Crystals that contain strontium: density and band gap

For 8 crystals that contain strontium, the density and band gap given below were calculated with r2SCAN using VASP 6.6.1.

```json
[
  {"crystal": "SrMg", "structure": "P4/mmm", "density (g/cm³)": 2.5, "band gap (eV)": 0.00},
  {"crystal": "Sr3Mn2O5", "structure": "Immm", "density (g/cm³)": 5.3, "band gap (eV)": 0.00},
  {"crystal": "Sr2CaWO6", "structure": "I4/m", "density (g/cm³)": 5.9, "band gap (eV)": 3.47},
  {"crystal": "KSrNb2O6", "structure": "P4/mmm", "density (g/cm³)": 5.2, "band gap (eV)": 0.00},
  {"crystal": "Sr2CeSnO6", "structure": "P4/mmm", "density (g/cm³)": 5.8, "band gap (eV)": 2.65},
  {"crystal": "SrPb3", "structure": "Cu3Au type", "density (g/cm³)": 9.4, "band gap (eV)": 0.00},
  {"crystal": "Sr2HfNbO6", "structure": "P4/mmm", "density (g/cm³)": 6.7, "band gap (eV)": 0.00},
  {"crystal": "SrGa2Pd2", "structure": "I4/mmm", "density (g/cm³)": 7.2, "band gap (eV)": 0.00}
]
```

SrMg has the lowest density (2.5 g/cm³), and SrPb3 the highest (9.4 g/cm³). No consistent connection between band gap and density appears in the table.